## Table: defect formation energy and maximum gap near the Fermi level of point defects in crystals that contain zinc

Here are defect formation energy and maximum gap near the Fermi level for 12 point defects in crystals that contain zinc. None of these are measured. They were calculated with PBE in GPAW.

```
crystal,crystal structure,defect,defect formation energy (eV),max. gap near the Fermi level (eV)
Zn5TeSeS3,R3m,"Se-on-S antisite (site 3 of 3), cell of 30 atoms",0.151,0.28
Zn3SeS2,Cm,"Zn interstitial, +1.2% biaxial strain in the (11-20) plane, cell of 25 atoms",2.938,0.49
Mg3Zn4O7,R3m,"O vacancy (site 4 of 7), cell of 41 atoms",5.249,0.75
ZnTe,I-4m2,"Te-on-Zn antisite, −1.2% biaxial strain in the (001) plane, cell of 32 atoms",3.566,0.80
ZnO,rock salt,"O interstitial, cell of 33 atoms",4.346,0.90
ZnIn2S4,spinel,"Zn-on-In antisite, cell of 28 atoms",1.299,1.00
Mg2ZnS3,Immm,"Zn interstitial, cell of 31 atoms",2.326,1.09
MgZn5O6,P3m1,"O vacancy (site 1 of 6), cell of 35 atoms",3.740,1.19
Zn3Se2S,P3m1,"Se vacancy (site 2 of 2), cell of 23 atoms",3.363,1.28
Zn2CdS3,P3m1,"S vacancy (site 6 of 6), cell of 35 atoms",3.167,1.34
Mg3ZnO4,P4/mmm,"O vacancy (site 3 of 3), +1.6% biaxial strain in the (001) plane, cell of 31 atoms",5.234,1.95
MgZnO2,R-3m,"Zn-on-Mg antisite, −1.6% biaxial strain in the (0001) plane, cell of 28 atoms",2.826,2.25
```

The Zn-on-Mg antisite in MgZnO2 has the largest maximum gap near the Fermi level, at 2.25 eV. The Se-on-S antisite in Zn5TeSeS3 has the smallest, at 0.28 eV. In this table, maximum gap near the Fermi level and defect formation energy show no clear relation. For the 5 crystals that contain magnesium, the mean maximum gap near the Fermi level comes to 1.45 eV. For all other crystals, it comes to 0.87 eV. All defects here are neutral. The energies refer to exchanging atoms with the pure elements.